The table below lists density of states near the Fermi level, Fermi velocity and volume per atom for 6 crystals that contain molybdenum, calculated with LDA in GPAW.

\begin{tabular}{lrrrr}
\hline
crystal & structure & DOS within 0.2 eV of the Fermi level (states/eV per atom) & mean Fermi velocity (×10⁵ m/s) & volume per atom (Å³) \\
\hline
NbMo & CsCl type & 0.570 & 8.725 & 15.9 \\
CoNiIrMo & Pmmm & 1.065 & 2.448 & 12.1 \\
MoB & WC type & 0.891 & 4.304 & 10.9 \\
TiTaMo2 & Pmmm & 1.098 & 4.887 & 15.5 \\
IrMo & Pmma & 0.660 & 5.842 & 14.2 \\
AlMo2 & fluorite & 1.200 & 3.472 & 16.8 \\
\hline
\end{tabular}

There is an inverse tendency between Fermi velocity and density of states near the Fermi level. Where the Fermi velocity is higher, the density of states near the Fermi level is mostly lower. TiTaMo2 goes against this: its Fermi velocity is higher than that of CoNiIrMo (4.887 ×10⁵ m/s against 2.448 ×10⁵ m/s), yet its density of states near the Fermi level is higher (1.098 states/eV per atom against 1.065 states/eV per atom). Of all entries, NbMo has the highest Fermi velocity, at 8.725 ×10⁵ m/s. CoNiIrMo has the lowest, at 2.448 ×10⁵ m/s.